**Results for crystals that contain selenium: Young's modulus and bulk modulus**

For 17 crystals that contain selenium, the Young's modulus and bulk modulus were calculated with PBE+D3(BJ) using GPAW 26.7.0. The results are tabulated below. The mean atomic mass column followed directly from each formula and was not calculated.

\begin{tabular}{lrrr}
\hline
crystal & Young's modulus (GPa) & mean atomic mass (u) & bulk modulus (GPa) \\
\hline
HfSiSe (P4/nmm) & 206 & 95.2 & 122.2 \\
WMoTe2Se2 (P-6m2) & 101 & 115.5 & 53.5 \\
ZnSe2 (Pa-3) & 82 & 74.4 & 67.5 \\
SiSeS (P3m1) & 77 & 46.4 & 44.7 \\
ZnSe (wurtzite) & 71 & 72.2 & 64.0 \\
BiAsTe2Se (R3m) & 68 & 123.6 & 42.3 \\
ZrSeS (P2/m) & 67 & 67.4 & 38.5 \\
ZrHfSe4 (P2/m) & 65 & 97.6 & 36.9 \\
NaAgSe (P4/nmm) & 49 & 69.9 & 43.6 \\
GaSe (P6\_3mc) & 48 & 74.3 & 31.6 \\
Ga4Te2SeS (P3m1) & 44 & 80.6 & 30.1 \\
CdSe (P3\_221) & 43 & 95.7 & 26.3 \\
GaIn5Se5S (P3m1) & 41 & 89.2 & 29.5 \\
ZrSe2 (P6\_3/mmc) & 41 & 83.1 & 40.2 \\
GaIn3Se4 (Cm) & 41 & 91.3 & 28.8 \\
ZnCdSe2 (P-4m2) & 40 & 83.9 & 30.6 \\
CdSe (wurtzite) & 37 & 95.7 & 50.8 \\
\hline
\end{tabular}

Across the table, the Young's modulus ranged from 37 GPa for CdSe (wurtzite) to 206 GPa for HfSiSe. Where the Young's modulus was higher, the bulk modulus was usually higher too. GaSe and CdSe (wurtzite) went against this tendency. GaSe had the higher Young's modulus (48 GPa against 37 GPa), yet its bulk modulus (31.6 GPa) was lower than that of CdSe (wurtzite) (50.8 GPa).